## Calculated outward shift of the neighbours, maximum shift of a host atom and defect formation energy of point defects in crystals that contain tellurium

The table lists the outward shift of the neighbours, maximum shift of a host atom and defect formation energy of 9 point defects in crystals that contain tellurium, as calculated with SevenNet-l3i5 in SevenNet.

| crystal | crystal structure | defect | mean outward shift of neighbours (Å) | max. shift of a host atom (Å) | defect formation energy (eV) |
|---|---|---|---|---|---|
| Cd2TeSe | C222 | Te-on-Se antisite (site 2 of 2), cell of 24 atoms | 0.12 | 0.1 | 0.3 |
| Te | P3_121 | Te vacancy, cell of 26 atoms | 0.06 | 0.4 | 0.3 |
| ZnCd2HgTe4 | I-4 | Hg-on-Cd antisite (site 1 of 2), cell of 40 atoms | 0.01 | 0.0 | 0.6 |
| InBi2SbTe3Se3 | – | In-on-Te antisite (next to 2 Bi, 2 In and 2 Sb), sheet, cell of 20 atoms | 0.04 | 0.4 | 1.0 |
| Na2Li2TeSe | R3m | Na vacancy (next to 6 Li, 3 Se and 1 Te), cell of 23 atoms | -0.19 | 0.5 | 1.6 |
| NiTe2 | Pa-3 | Ni-on-Te antisite, cell of 24 atoms | 0.00 | 0.3 | 2.1 |
| Zn4CdTe4Se | R3m | Cd-on-Te antisite (site 4 of 4), cell of 30 atoms | 0.10 | 0.1 | 2.2 |
| Mg3Cd3Te2S4 | Pm | S vacancy (next to 3 Cd and 1 Mg), cell of 23 atoms | -0.16 | 1.0 | 2.6 |
| Zn4TeSeS2 | R3m | Se vacancy, cell of 31 atoms | -0.07 | 1.3 | 3.4 |

Where the outward shift of the neighbours is larger, the maximum shift of a host atom is, as a rule, smaller. Against this trend, the maximum shift of a host atom of the Te vacancy in Te (0.4 Å) is larger than that of the Hg-on-Cd antisite in ZnCd2HgTe4 (0.0 Å), even though the outward shift of the neighbours of the Te vacancy in Te (0.06 Å) is larger than that of the Hg-on-Cd antisite in ZnCd2HgTe4 (0.01 Å). The largest outward shift of the neighbours in the table is found for the Te-on-Se antisite in Cd2TeSe (0.12 Å), the smallest for the Na vacancy in Na2Li2TeSe (-0.19 Å).

Only neutral defects are considered, and the energies are stated for exchange of atoms with the pure elements.